Degree of spin polarisation near the Fermi level and net spin moment per atom across a set of crystals of space group R3m

Using RPBE calculations run in GPAW, the degree of spin polarisation near the Fermi level and net spin moment per atom were determined for 6 crystals of space group R3m. The results are shown below. The crystal structures were not relaxed with the method used for the properties but, in a preceding step, with PBEsol. The mean atomic mass given in the table is not a calculated result but follows directly from the chemical formula.

```
crystal     mean atomic mass (u)  degree of spin polarisation (%)  net moment per atom (μB)
Co3Sn2SeO                  72.74                            74.07                     0.137
BiFeO3                     62.56                            60.00                     0.656
FeBiS3                     72.20                            52.09                     0.545
FeBiSe3                   100.35                            43.64                     0.582
Co3Sn2SeS                  75.04                            43.44                     0.121
Co3Sn2TeSe                 88.68                            22.87                     0.100
```

The degree of spin polarisation near the Fermi level ranges from 22.87 % for Co3Sn2TeSe to 74.07 % for Co3Sn2SeO. In these crystals, a higher mean atomic mass generally goes along with a lower degree of spin polarisation near the Fermi level. The trend does not hold for every pair. For Co3Sn2SeO the mean atomic mass is 72.74 u, higher than the 62.56 u of BiFeO3, but the degree of spin polarisation near the Fermi level of Co3Sn2SeO is 74.07 %, which is higher than the 60.00 % found for BiFeO3. Co3Sn2SeO and FeBiS3 have almost the same mean atomic mass, 72.74 u and 72.20 u, yet their values of the degree of spin polarisation near the Fermi level differ clearly, at 74.07 % and 52.09 %.